We calculated the ionisation energy and band gap of 9 films that contain bismuth. The calculations used HSE06 and were run in VASP. The structures used here were relaxed with PBEsol before these calculations were made.

| crystal | crystal structure | film | ionisation energy (eV) | band gap (eV) |
|---|---|---|---|---|
| Na2LiBi(10-10) | – | 9 Å, Li at the surface | 3.62 | 0.325 |
| BiP(11-20) | R3m | 12.2 Å | 4.80 | 0.480 |
| Cd2BiAs(010) | – | 8 Å, Bi at the surface | 4.32 | 0.715 |
| Li3Bi(0001) | P6_3/mmc | 16.9 Å | 3.26 | 1.065 |
| AgBiPI(11-20) | R3m | 8.1 Å | 5.30 | 1.183 |
| Bi4Te3S3(010) | Cm | 8.4 Å | 5.28 | 1.465 |
| Al2BiAs(11-20) | P3m1 | 8.5 Å | 5.02 | 1.503 |
| AgBiS2(11-20) | R-3m | 4.1 Å | 5.85 | 3.022 |
| CdBiBrO2(010) | P2_1/m | 4.2 Å | 7.37 | 4.133 |

As a tendency, the band gap is larger in crystals whose ionisation energy is higher. An exception to the trend: BiP(11-20) has a higher ionisation energy than Li3Bi(0001) (4.80 eV against 3.26 eV), but a smaller band gap (0.480 eV against 1.065 eV). AgBiPI(11-20) and Al2BiAs(11-20) also break the trend. AgBiPI(11-20) has the higher ionisation energy (5.30 eV against 5.02 eV), but its band gap is smaller (1.183 eV against 1.503 eV). The largest band gap belongs to CdBiBrO2(010), at 4.133 eV. The smallest belongs to Na2LiBi(10-10), at 0.325 eV.